Crystals that contain gold: density of states near the Fermi level, Fermi velocity and formation energy

The values below are calculated, not measured. They give the density of states near the Fermi level, Fermi velocity and formation energy of 7 crystals that contain gold, from rev-vdW-DF2 runs in Quantum ESPRESSO. The mean atomic mass needs no calculation. The formula fixes it.

\begin{tabular}{lrrrr}
\hline
crystal & DOS within 0.2 eV of the Fermi level (states/eV per atom) & mean Fermi velocity (×10⁵ m/s) & mean atomic mass (u) & formation energy (eV/atom) \\
\hline
AuBIN (P3m1) & 0.25 & 2.285 & 87.2 & 0.69 \\
InAuIN (R3m) & 0.34 & 2.607 & 113.2 & 0.38 \\
TlAuAsCl (P3m1) & 0.56 & 3.054 & 127.9 & -0.14 \\
Au2ICl (Amm2) & 0.15 & 4.802 & 139.1 & -0.01 \\
GaAuIN (R3m) & 0.34 & 6.074 & 101.9 & 0.16 \\
AuCl (I4/mmm) & 0.33 & 6.215 & 116.2 & 0.02 \\
AlAuIN (R3m) & 0.33 & 6.349 & 91.2 & -0.29 \\
\hline
\end{tabular}

The table shows a trend. When the formation energy is higher, the Fermi velocity is mostly lower. Compare GaAuIN and TlAuAsCl: formation energy 0.16 eV/atom and -0.14 eV/atom, Fermi velocity 6.074 ×10⁵ m/s and 3.054 ×10⁵ m/s. Here the crystal with the higher formation energy has the higher Fermi velocity, against the trend. Split the table in two. The 3 crystals that contain chlorine have a mean formation energy of -0.04 eV/atom. The remaining ones average 0.23 eV/atom. The series AlAuIN -0.29 eV/atom, GaAuIN 0.16 eV/atom, InAuIN 0.38 eV/atom replaces one element by heavier members of its group. The formation energy rises each time.